Calculated net spin moment per atom and lattice parameter a of crystals of space group Im-3 that contain lead

The table summarizes PBE+U results from VASP for the net spin moment per atom and lattice parameter a of 11 crystals of space group Im-3 that contain lead. Note on the columns: the mean atomic mass is derived from the formula, not from the calculations.

```
crystal      net moment per atom (μB)   a (Å)  mean atomic mass (u)
Cr3Sn4PbO12                     0.200   7.906                 51.50
Ni3Sn4PbO12                     0.300   7.832                 52.51
EuOs4Pb12                       0.420   9.951                199.96
Mn3Ni4PbO12                     0.755   7.422                 39.94
Mn3Cr4PbO12                     1.150   7.517                 38.60
Mn4Cr3PbO12                     1.200   7.554                 38.75
Mn7PbO12                        1.350   7.556                 39.19
Eu12Co6Pb                       4.330  10.513                125.49
Gd12Co6Pb                       4.475   9.837                128.83
Eu12Rh6Pb                       4.542  10.522                139.38
Gd12Ni6Pb                       4.655   9.883                128.76
```

There is a general trend for the mean atomic mass to be higher where the lattice parameter a is larger. Mn4Cr3PbO12 does not fit this tendency: its lattice parameter a is larger than that of Mn3Ni4PbO12 (7.554 Å against 7.422 Å), yet its mean atomic mass is lower (38.75 u against 39.94 u). Likewise, the lattice parameter a of Eu12Co6Pb (10.513 Å) is larger than that of Gd12Co6Pb (9.837 Å), even though the mean atomic mass of Eu12Co6Pb is lower: 125.49 u against 128.83 u.